# Table of density and mean nearest-neighbour distance for crystals that contain oxygen

The density and mean nearest-neighbour distance given here for 8 crystals that contain oxygen were calculated, with MACE-MPA-0 as the method and MACE as the code. No calculation was needed for the mean atomic mass, which is given by the formula.

```
crystal            mean atomic mass (u)  density (g/cm³)  mean nearest-neighbour distance (Å)
NaLaSn2O6 (I-42m)                  49.5              6.2                                2.163
CdCuO2 (R3m)                       52.0              6.1                                2.041
LaYV2O6 (P4/mmm)                   42.6              5.8                                2.119
La2Hf2O7 (Fd-3m)                   67.9              7.9                                2.164
CaLaRu2O6 (Fm-3m)                  47.7              6.3                                2.147
ZrHfPb2O6 (P4mm)                   78.0              8.7                                2.153
Lu6TaNbO14 (C2/m)                  70.3              9.2                                2.077
MgCd2O3 (P3m1)                     49.5              5.3                                2.104
```

The density ranges from 5.3 g/cm³ for MgCd2O3 to 9.2 g/cm³ for Lu6TaNbO14. The mean atomic mass and the density broadly follow each other in this table: where one is higher, the other is mostly higher. Against the tendency, the density of CdCuO2 is lower than that of CaLaRu2O6 (6.1 g/cm³ against 6.3 g/cm³), even though CdCuO2 has the higher mean atomic mass (52.0 u against 47.7 u). Although the atoms of CdCuO2 are heavier than those of CaLaRu2O6, each one occupies 14.24 Å³ compared with 12.48 Å³. Since density is mean atomic mass over volume per atom, this larger volume is what makes CdCuO2 the less dense crystal.